Crystals of two elements: minimum direct gaps

Calculations with optB88-vdW in CP2K supplied the minimum direct gaps shown for the 7 crystals of two elements in this table. All structures were first relaxed with r2SCAN+D3(BJ), and the properties were then calculated on those geometries. No calculation lies behind the mean atomic mass, which is determined by the composition given in the formula.

```
crystal  structure  mean atomic mass (u)  minimum direct gap (eV)
HgBr        I4/mmm                   140                      2.5
WSe3        P4/mbm                   105                      0.6
NbBr5         I4/m                    82                      1.1
NbCl5         I4/m                    45                      1.8
ZrO2          R-3m                    41                      4.2
SiP         Cmc2_1                    30                      1.4
CrO3          Ama2                    25                      1.9
```

The largest minimum direct gap in the set belongs to ZrO2 (4.2 eV), and the smallest belongs to WSe3 (0.6 eV). No consistent pattern links the mean atomic mass to the minimum direct gap among these crystals.